**Crystals of space group R-3m that contain molybdenum and their calculated volume per atom, density and formation energy**

The table below lists the volume per atom, density and formation energy of 14 crystals of space group R-3m that contain molybdenum, as calculated with MACE-MPA-0 in MACE 0.3.16. While the other values are calculated, the mean atomic mass is simply obtained from the chemical formula.

\begin{tabular}{lrrrr}
\hline
crystal & mean atomic mass (u) & volume per atom (Å³) & density (g/cm³) & formation energy (eV/atom) \\
\hline
TaMo3 & 117.20 & 16.3 & 11.93 & -0.0846 \\
W4Mo & 166.26 & 16.0 & 17.31 & 0.0017 \\
W3Mo & 161.87 & 15.9 & 16.88 & -0.0016 \\
WMo3 & 117.92 & 15.8 & 12.42 & 0.0010 \\
AlMo3 & 78.71 & 15.4 & 8.47 & -0.0374 \\
Fe3Mo3Sn2 & 86.60 & 14.9 & 9.65 & 0.1958 \\
NiMo & 77.32 & 13.4 & 9.57 & 0.1891 \\
TiCo4Mo & 63.26 & 12.4 & 8.49 & -0.1292 \\
Al2FeCo4Mo & 55.19 & 12.1 & 7.59 & -0.2629 \\
Hf2Nb2MoC5 & 69.88 & 11.7 & 9.93 & -0.5978 \\
Ta2Nb2MoC5 & 70.37 & 11.1 & 10.48 & -0.4422 \\
TaMoC2 & 75.23 & 10.9 & 11.48 & -0.2531 \\
Nb2V2MoC5 & 44.37 & 10.3 & 7.17 & -0.3368 \\
MoSiN2 & 38.01 & 9.3 & 6.79 & -0.3607 \\
\hline
\end{tabular}

Among all entries, TaMo3 shows the largest volume per atom and MoSiN2 the smallest volume per atom, with values of 16.3 Å³ and 9.3 Å³ respectively. The two properties tend to move together: where the volume per atom is larger, the mean atomic mass is usually higher too. The comparison between TiCo4Mo and TaMoC2 departs from this pattern, since TiCo4Mo has the larger volume per atom, 12.4 Å³ against 10.9 Å³, while its mean atomic mass is lower, 63.26 u against 75.23 u. The tendency is broken by TaMo3 and W3Mo as well, since TaMo3 has the larger volume per atom (16.3 Å³ against 15.9 Å³) while its mean atomic mass, 117.20 u, is lower than the 161.87 u of W3Mo. Averaged over the 3 crystals that contain tungsten, the volume per atom is 15.9 Å³. For the rest of the table the mean is 12.5 Å³.

It should be kept in mind that these results do not show whether the crystals can all be made, as some are purely theoretical.